The table below lists the band gap and ionisation energy of 9 films that contain tin, all calculated with HSE06@PBE in GPAW. The geometries used here come from an earlier relaxation with PBE.

| crystal | crystal structure | film | band gap (eV) | ionisation energy (eV) |
|---|---|---|---|---|
| Cs2SnCl6(100) | Fm-3m | 7.6 Å | 4.2 | 8.204 |
| CdMoSnO6(11-20) | P312 | 8.0 Å | 3.5 | 8.579 |
| SnO2(0001) | P3_121 | 8.5 Å | 3.3 | 8.937 |
| SnSe2(110) | I-42d | 8.9 Å | 2.2 | 6.799 |
| SiSn(10-10) | wurtzite | 3.7 Å, H-capped | 2.1 | 5.296 |
| SnS2(110) | Fd-3m | 10.5 Å | 1.7 | 6.644 |
| SnPbTeS(11-20) | R3m | 8.8 Å | 1.4 | 4.860 |
| Ge2Sn2Te3Se(010) | Cm | 4.3 Å | 1.2 | 4.907 |
| Ge2SnTe2Se(11-20) | P3m1 | 8.4 Å | 1.1 | 5.015 |

In this set, Ge2SnTe2Se(11-20) has the smallest band gap, at 1.1 eV, and Cs2SnCl6(100) the largest band gap, at 4.2 eV. On the whole, crystals with a larger band gap also have a higher ionisation energy, though the trend is not strict. Comparing Cs2SnCl6(100) and SnO2(0001) shows an exception. The band gap is larger for Cs2SnCl6(100) (4.2 eV) than for SnO2(0001) (3.3 eV). The ionisation energy, however, is lower for Cs2SnCl6(100) (8.204 eV) than for SnO2(0001) (8.937 eV). Of the crystals in the table, 3 contain tellurium. Their mean band gap is 1.2 eV, while that of the others is 2.8 eV.